Computed lattice parameter a and elastic constant C11 for crystals of the NiAs type

Below are 14 crystals of the NiAs type. The lattice parameter a and elastic constant C11 shown for them are PBEsol results from GPAW.

```
crystal  a (Å)  C11 (GPa)
PtBi      4.36     157.41
AuSn      4.33     112.10
PdTe      4.15     152.64
NiBi      4.10     156.36
ScTe      4.03      98.80
RhTe      4.01     192.29
AlAs      3.74     145.63
ScSe      3.73     134.53
NiSe      3.65     188.87
NiAs      3.60     212.54
ScS       3.55     174.48
ZrSe      3.47     185.85
HfSe      3.42     215.28
TaN       2.89     557.60
```

Put the elastic constant C11 next to the lattice parameter a. Where the elastic constant C11 is higher, the lattice parameter a is mostly smaller. Compare PtBi with ScTe. The elastic constant C11 is 157.41 GPa for PtBi and 98.80 GPa for ScTe. The lattice parameter a is 4.36 Å for PtBi and 4.03 Å for ScTe. So here the trend breaks, since the lattice parameter a of PtBi is larger. NiBi and ScSe are another case. Compare the elastic constant C11 first: 156.36 GPa for NiBi and 134.53 GPa for ScSe. So NiBi has the higher elastic constant C11. Now the lattice parameter a: 4.10 Å for NiBi and 3.73 Å for ScSe. So the lattice parameter a of NiBi is larger, which goes against the tendency.